For 8 crystals that contain zinc, the formation energy and band gap given here were calculated with PBEsol, using VASP 6.6.1.

```
crystal	formation energy (eV/atom)	band gap (eV)
ZnIrRuSn (P4mm)	-0.081	0.000
ZnCdHg4Te6 (C2)	-0.162	0.403
ZnHg2Te2S (Imm2)	-0.242	0.000
Sc2ZnCd (Heusler)	-0.331	0.000
ZnPbSe2 (R-3m)	-0.442	0.000
Zn3Hg2SeS4 (Imm2)	-0.523	0.462
ZnTe2O5 (Pbcn)	-1.206	2.282
LiZn3SbO6 (R-3c)	-1.473	1.528
```

A tendency can be seen for the band gap to be smaller in those crystals whose formation energy is higher. An exception is ZnCdHg4Te6 compared with ZnPbSe2: its formation energy is higher, -0.162 eV/atom against -0.442 eV/atom, yet its band gap, 0.403 eV, is larger than the 0.000 eV of ZnPbSe2.